Listed here are 6 crystals that contain lanthanum together with their Fermi velocity, density of states near the Fermi level and formation energy. The values were computed with PBEsol in GPAW. The column for mean atomic mass is obtained from the formula of each crystal and not from the calculations.

| crystal | structure | mean atomic mass (u) | mean Fermi velocity (×10⁵ m/s) | DOS within 0.2 eV of the Fermi level (states/eV per atom) | formation energy (eV/atom) |
|---|---|---|---|---|---|
| LaGe2 | I4/mmm | 94.7 | 6.1 | 0.51 | -0.4533 |
| LaZnGaPt | R3m | 117.3 | 3.9 | 0.63 | -0.6937 |
| LaLuBiAs | R3m | 149.4 | 5.9 | 0.19 | -1.1718 |
| LaZnAl | P-6m2 | 77.1 | 3.1 | 0.96 | -0.3785 |
| La2GaIn | P4/mmm | 115.6 | 3.2 | 0.62 | -0.5473 |
| LaHg3 | Cu3Au type | 185.2 | 3.9 | 1.11 | -0.4229 |

The highest formation energy in the table is that of LaZnAl, at -0.3785 eV/atom, and the lowest is that of LaLuBiAs, at -1.1718 eV/atom. A higher density of states near the Fermi level mostly goes together with a higher formation energy in this table. One departure from this concerns LaZnGaPt and LaGe2. Although the density of states near the Fermi level of LaZnGaPt is higher, at 0.63 states/eV per atom against 0.51 states/eV per atom, its formation energy is lower, at -0.6937 eV/atom against -0.4533 eV/atom.